Point defects in crystals that contain platinum: distance to the site's neighbours, density of states near the Fermi level and substitution energy

Calculations with r2SCAN in VASP were carried out for 14 point defects in crystals that contain platinum. The table gives the resulting distance to the site's neighbours, density of states near the Fermi level and substitution energy.

\begin{tabular}{lrrrrr}
\hline
crystal & crystal structure & defect & mean distance to neighbours (Å) & DOS within 0.4 eV of the Fermi level (states/eV per atom) & substitution energy (eV) \\
\hline
Zr2PtIr3Si4 & P-4m2 & Hf-doped, cell of 30 atoms & 3.1115 & 0.35 & 0.453 \\
AuPt3 & Cu3Au type & Cu-doped, cell of 32 atoms & 2.7576 & 0.98 & -0.697 \\
Al3Pt2 & P-3m1 & Ga-doped, cell of 30 atoms & 2.8114 & 0.18 & 0.722 \\
BaPtSi3 & I4mm & K-doped, cell of 25 atoms & 3.3447 & 0.31 & 1.832 \\
PtSi & Pnma & Re-doped, cell of 32 atoms & 2.6513 & 0.23 & 0.586 \\
SrPt2 & cubic Laves & Ba-doped, cell of 24 atoms & 3.3180 & 0.52 & 0.294 \\
AlCuPt2 & P4/mmm & Ga-doped, cell of 32 atoms & 2.7119 & 0.21 & 0.936 \\
ThPt2 & cubic Laves & La-doped, cell of 24 atoms & 3.2745 & 0.68 & -0.253 \\
PtSb2 & Pa-3 & Co-doped, cell of 24 atoms & 2.5776 & 0.27 & 1.592 \\
PtIr7 & Cmmm & Ga-doped, cell of 32 atoms & 2.7179 & 0.95 & -0.829 \\
CdPt3 & Cu3Au type & Ga-doped, cell of 32 atoms & 2.7758 & 0.77 & -0.777 \\
In2Pt & antifluorite & Au-doped, cell of 24 atoms & 2.8384 & 0.39 & 0.801 \\
PtTe & NiAs type & Mn-doped, cell of 32 atoms & 2.8535 & 0.50 & -0.559 \\
TiPt3 & P6\_3/mmc & Au-doped, cell of 32 atoms & 2.7967 & 0.52 & 0.981 \\
\hline
\end{tabular}

The substitution energy ranges from -0.829 eV for Ga-doped PtIr7 to 1.832 eV for K-doped BaPtSi3. On the whole, the density of states near the Fermi level is lower where the substitution energy is higher, though the tendency is not strict. The tendency does not hold for K-doped BaPtSi3 and Ga-doped Al3Pt2. Although the substitution energy of K-doped BaPtSi3 is higher (1.832 eV, compared with 0.722 eV), its density of states near the Fermi level of 0.31 states/eV per atom is higher than the 0.18 states/eV per atom of Ga-doped Al3Pt2. The 3 crystals that contain silicon have a mean substitution energy of 0.957 eV, the remaining ones a mean of 0.201 eV.

All defects are taken as neutral. Their energies are given for exchange of atoms with the pure elements.